Below are maximum atomic spin moments of 11 crystals that contain oxygen. None of the values is measured. They were computed in VASP with r2SCAN. The geometries are PBE+U-relaxed. The formula determines the mean atomic mass. No calculation was involved.

| crystal | mean atomic mass (u) | max. spin moment of an atom (μB) |
|---|---|---|
| MgAl2Fe2O6 (Pnnm) | 26 | 3.6 |
| Mg2Cr3CoO8 (C2/m) | 28 | 2.9 |
| Na3V3RhO8 (C2/m) | 30 | 1.7 |
| LiMnSbO4 (P4_322) | 35 | 4.5 |
| Rb2BaV4O12 (P4/mmm) | 37 | 0.0 |
| K3CoPdO4 (Cmcm) | 39 | 1.8 |
| Ba2NiB2O6 (C2/m) | 41 | 1.7 |
| NaNiSn3O8 (Cm) | 44 | 1.0 |
| Sr2HfMnO6 (Fm-3m) | 50 | 2.8 |
| Sr2FeOsO6 (I4/mmm) | 52 | 4.1 |
| Ba3CoRhO6 (C2/c) | 61 | 2.8 |

The largest maximum atomic spin moment belongs to LiMnSbO4, at 4.5 μB. The smallest belongs to Rb2BaV4O12, at 0.0 μB. No clear trend links the maximum atomic spin moment to the mean atomic mass here. Of the crystals listed, 3 contain barium. On average, their maximum atomic spin moment is 1.5 μB. For the others it is 2.8 μB.